## Computed reflectance at 589 nm, onset of strong absorption, extinction coefficient at 193 nm and formation energy of crystals of three elements

The table lists 19 crystals of three elements. For each, it gives the reflectance at 589 nm, onset of strong absorption, extinction coefficient at 193 nm and formation energy. The values were calculated with r2SCAN in VASP.

| crystal | structure | reflectance at 589 nm (%) | onset of absorption above 10 per μm (eV) | extinction coefficient at 193 nm | formation energy (eV/atom) |
|---|---|---|---|---|---|
| Mg3ZnS4 | P-43m | 13.7 | 4.531 | 1.412 | -1.476 |
| PbZrO3 | cubic perovskite | 20.0 | 3.600 | 1.930 | -2.711 |
| Ga2TeS2 | I4_1md | 22.4 | 2.902 | 1.889 | -0.702 |
| AlAgS2 | Amm2 | 20.3 | 3.134 | 1.488 | -0.746 |
| LaAlO3 | R-3c | 12.8 | 5.336 | 0.965 | -3.688 |
| GeSnO4 | I-4 | 6.9 | 4.138 | 0.276 | -1.609 |
| SiC2N4 | Pn-3m | 6.7 | 4.919 | 1.277 | -0.284 |
| TiSnF6 | Fm-3m | 7.0 | 4.470 | 1.665 | -3.175 |
| AlAgO2 | R-3m | 17.6 | 3.351 | 1.124 | -2.233 |
| Ba3PbO4 | Amm2 | 16.4 | 3.197 | 0.867 | -2.455 |
| Sn2PN3 | P2_1 | 35.7 | 1.059 | 1.980 | 0.361 |
| Mg5HgO6 | P-6m2 | 9.0 | 4.783 | 0.436 | -2.408 |
| Zn2SiO4 | I-42d | 8.0 | 5.013 | 0.268 | -2.276 |
| Mg2HgAs2 | P3m1 | 43.8 | 1.463 | 2.426 | -0.427 |
| ZnSnP2 | I-42d | 36.4 | 2.182 | 2.540 | -0.270 |
| SiGe6O8 | F-43m | 14.3 | 3.689 | 1.172 | -1.564 |
| GePbP2 | I-42d | 53.7 | 1.319 | 2.327 | 0.075 |
| Mg3BN3 | P4/mmm | 13.8 | 3.821 | 0.756 | -1.038 |
| TiFeO3 | R-3 | 8.1 | 0.585 | 1.183 | -2.583 |

The onset of strong absorption ranged from 0.585 eV for TiFeO3 to 5.336 eV for LaAlO3. A higher onset of strong absorption generally went with a lower reflectance at 589 nm. This was a tendency, not a strict rule. The tendency failed for PbZrO3 and TiFeO3. PbZrO3 had a higher onset of strong absorption (3.600 eV against 0.585 eV). But its reflectance at 589 nm of 20.0 % was higher than the 8.1 % of TiFeO3. Among the crystals that contain phosphorus, 3 in all, the onset of strong absorption averaged 1.520 eV. The remaining crystals averaged 3.683 eV.